Calculated surface energy and mean nearest-neighbour distance of films with (110) faces

The table lists 9 films with (110) faces with their surface energy and mean nearest-neighbour distance. All values were calculated with PET-MAD-S 1.6 in UPET 0.3.1.

```
crystal       crystal structure    film  surface energy (J/m²)  mean nearest-neighbour distance (Å)
Pd(110)                     fcc   4.1 Å                   1.88                                 2.67
ZnBeSe2(110)              I-42d   3.9 Å                   0.40                                 2.20
YNbO4(110)                 C2/c   9.5 Å                   1.28                                 1.94
Ru(110)                     fcc   9.3 Å                   2.99                                 2.56
TlI(110)              rock salt  12.6 Å                   0.18                                 3.42
WMo(110)              CsCl type   4.4 Å                   3.11                                 2.58
Li(110)                     bcc   4.9 Å                   0.52                                 2.88
WSiGe(110)                 I4mm   6.9 Å                   1.81                                 2.57
HfC(110)              rock salt   9.7 Å                   3.74                                 2.22
```

The highest surface energy in the table belongs to HfC(110), at 3.74 J/m². The lowest belongs to TlI(110), at 0.18 J/m². The mean nearest-neighbour distance varies without a clear pattern when the crystals are compared by surface energy.